**Crystals that contain mercury: elastic constant C13 and elastic constant C12**

Using CP2K 2026.2 with LDA, we computed the elastic constant C13 and elastic constant C12 of 10 crystals that contain mercury. The table gives the values. The mean atomic mass was not a result of the calculations. It follows from the formula.

\begin{tabular}{lrrr}
\hline
crystal & C13 (GPa) & mean atomic mass (u) & C12 (GPa) \\
\hline
Mg2HgSeS2 (P3m1) & 38.95 & 65 & 46.88 \\
CdHgSeS (R3m) & 44.25 & 106 & 49.47 \\
Ag2HgSnSe4 (I-42m) & 53.93 & 106 & 53.54 \\
Zn2HgBiP (P4mm) & 29.59 & 114 & 23.02 \\
HgGeTeSe (P4/mmm) & 34.29 & 120 & 64.03 \\
HgZnTe2 (R3m) & 33.30 & 130 & 35.86 \\
Cd2HgTe3 (P3m1) & 31.51 & 135 & 35.99 \\
Cs2HgSnTe4 (I-42m) & 11.12 & 137 & 14.26 \\
Hg5TeSe4 (I-4m2) & 49.25 & 145 & 35.17 \\
CsHgSb (P6\_3/mmc) & 10.51 & 152 & 34.95 \\
\hline
\end{tabular}

On the whole, the elastic constant C13 tended to be higher where the elastic constant C12 was higher. The trend did not hold for HgGeTeSe and Hg5TeSe4: HgGeTeSe had the higher elastic constant C12 (64.03 GPa, against 35.17 GPa for Hg5TeSe4), but its elastic constant C13, 34.29 GPa, was lower than that of Hg5TeSe4, 49.25 GPa. Hg5TeSe4 and CsHgSb were close in elastic constant C12, at 35.17 GPa and 34.95 GPa, yet far apart in elastic constant C13, at 49.25 GPa and 10.51 GPa.